The table lists the ionisation energy and electron affinity of 10 films with (0001) faces, calculated with WC in GPAW 26.7.0. We take the crystal structures from an earlier relaxation with PBE.

| crystal | crystal structure | film | ionisation energy (eV) | electron affinity (eV) |
|---|---|---|---|---|
| GeO2(0001) | P3_221 | 9.6 Å | 8.2 | 4.767 |
| Ge3N4(0001) | P6_3/m | 4.7 Å | 6.2 | 5.768 |
| AlGaO3(0001) | R-3 | 4.5 Å | 6.0 | 3.275 |
| Si3N4(0001) | P6_3/m | 7.3 Å | 5.8 | 3.936 |
| Rh2O3(0001) | R-3c | 9.3 Å | 5.0 | 4.581 |
| Si(0001) | P6_3/mmc | 6.4 Å, H-capped | 4.7 | 3.613 |
| SrCd2P2(0001) | P-3m1 | 22.0 Å | 4.3 | 3.671 |
| Rb2NaBi(0001) | – | 12 Å, Na at the surface | 3.1 | 3.007 |
| Rb2KBi(0001) | – | 12 Å, K at the surface | 2.4 | 2.229 |
| Rb3Bi(0001) | – | 12 Å, Rb at the surface | 2.2 | 2.047 |

A higher ionisation energy tends to go with a larger electron affinity. AlGaO3(0001) breaks the pattern relative to Rh2O3(0001). Its ionisation energy is higher (6.0 eV against 5.0 eV), and still its electron affinity is smaller (3.275 eV against 4.581 eV). The mean ionisation energy is 2.6 eV for the 3 crystals that contain rubidium and 5.7 eV for all others.